**Elastic constant C12, shear modulus and formation energy of crystals of space group P4/mmm: calculated values**

For 12 crystals of space group P4/mmm, the elastic constant C12, shear modulus and formation energy given here were obtained from calculations with MACE-MPA-0, performed in MACE.

```
crystal	C12 (GPa)	shear modulus (GPa)	formation energy (eV/atom)
TiCrC2	202.1	156.0	-0.4027
Co3Pt2W5	193.1	133.8	-0.0475
Mg2ZrTiO6	173.5	65.0	-2.5835
TaIr2W	172.2	148.8	-0.4342
Mg2ZrSnO6	163.3	64.2	-2.0971
Nb2CoIr	156.0	68.4	-0.2809
TaWGe4	130.3	106.5	-0.0633
LaTi2CuO6	119.5	55.4	-2.7797
SrEuTi2O6	107.0	104.9	-3.2947
Ba2CaTa3O9	99.7	64.0	-2.9694
Y2PBr3	26.8	25.5	-1.6017
Ge3SnTeSe3	12.2	27.7	-0.1900
```

In general, the shear modulus tends to be higher where the elastic constant C12 is higher. A counterexample is provided by Mg2ZrTiO6 and TaWGe4. With an elastic constant C12 of 173.5 GPa, Mg2ZrTiO6 exceeds the 130.3 GPa of TaWGe4 in this respect, yet its shear modulus is lower: 65.0 GPa, as opposed to 106.5 GPa for TaWGe4. In the comparison of Mg2ZrSnO6 with SrEuTi2O6, the expected relation is again not observed: Mg2ZrSnO6 shows the higher elastic constant C12 (163.3 GPa versus 107.0 GPa), and yet its shear modulus of 64.2 GPa is lower than the value of 104.9 GPa for SrEuTi2O6. Of all the entries, TiCrC2 shows the highest shear modulus (156.0 GPa), while Y2PBr3 shows the lowest shear modulus (25.5 GPa). The crystals Mg2ZrTiO6 and TaIr2W are almost equal in elastic constant C12 (173.5 GPa and 172.2 GPa) but distinctly different in shear modulus (65.0 GPa and 148.8 GPa). Computations of this nature leave open whether every one of these crystals can be produced, and a number of them remain theoretical.